Table of surface energy, work function and density of states near the Fermi level for films with (0001) faces

We use ABINIT to calculate, with PBE, the surface energy, work function and density of states near the Fermi level of 8 films with (0001) faces. The table collects the results.

```
crystal	crystal structure	film	surface energy (J/m²)	work function (eV)	DOS within 0.2 eV of the Fermi level (states/eV per atom)
Ir2Ru(0001)	CdI2 type	6.7 Å	2.0	5.2	1.3
LiAg2(0001)	P-3m1	6.8 Å	0.6	4.2	0.3
Ru(0001)	hcp	17.2 Å	2.6	5.0	1.0
Al2Cu(0001)	CdI2 type	18.7 Å	1.2	4.2	0.4
Ti(0001)	hcp	7.0 Å	2.0	4.4	2.2
Ag(0001)	P6_3/mmc	16.7 Å	0.7	4.4	0.3
In(0001)	R-3m	9.8 Å	0.3	4.0	0.5
Pb(0001)	hcp	8.8 Å	0.3	4.0	1.0
```

Where the surface energy is higher, the work function tends to be larger too. Compare Ru(0001) and Ir2Ru(0001). The surface energy of Ru(0001) is higher, 2.6 J/m² against 2.0 J/m², but its work function is smaller: 5.0 eV against 5.2 eV.